Sheets that contain sulfur, calculated ionisation energy and band gap

The table lists ionisation energy and band gap for 7 sheets that contain sulfur. All values were calculated at the r2SCAN level with the unnamed plane-wave code. Before these calculations, all structures had been relaxed with PBE+D3(BJ).

| crystal | form | ionisation energy (eV) | band gap (eV) |
|---|---|---|---|
| WMoS4 | 2 layers | 5.54 | 1.35 |
| NiPS3 | single layer | 5.64 | 0.81 |
| TiSnS4 | single layer | 6.66 | 0.29 |
| Hf2Se3S | 3 layers | 5.89 | 0.77 |
| SnS2 | single layer | 7.08 | 1.90 |
| MnS2 | turned 180°, S over S | 5.76 | 0.19 |
| MgTiP2S6 | 2 layers | 4.67 | 0.31 |

Of all entries, SnS2 has the largest band gap, 1.90 eV. MnS2 has the smallest one, 0.19 eV. In these crystals, ionisation energy and band gap do not appear to be related in any clear way.